The following table gives 10 crystals that contain germanium together with their band gaps, as obtained from PBEsol calculations run in FLEUR. Before these calculations, the structures had been relaxed with another method, rev-vdW-DF2. Do not mistake the mean atomic mass for a computed property, because it comes straight from the formula of each crystal.

```
crystal,structure,band gap (eV),mean atomic mass (u)
ZnGe2SnO4,I4mm,0.7,49
GeSiC2,P-6m2,1.4,31
GeBi2Sb2Te7,P-3m1,0.2,136
GeS,Pnma,1.0,52
Ge2Sn2TeS3,Pm,0.3,76
Ge2Sn2TeSeS2,Pm,0.4,82
GeSb2Te4,I-4m2,0.0,118
GeSb2Te4,R-3m,0.0,118
Sc2GeSb2Se7,P-3m1,0.3,80
GeSnO2,P4/nmm,0.4,56
```

As a rule, though not without exceptions, the crystals whose band gap is larger have a lower mean atomic mass. Not every pair follows this pattern. Compare Ge2Sn2TeSeS2 and Ge2Sn2TeS3: Ge2Sn2TeSeS2 has the larger band gap, 0.4 eV to 0.3 eV, and still its mean atomic mass, 82 u, is higher than the 76 u of Ge2Sn2TeS3. Taking the mean band gap of the 5 crystals that contain tellurium gives 0.2 eV, and the same mean for all the others gives 0.8 eV.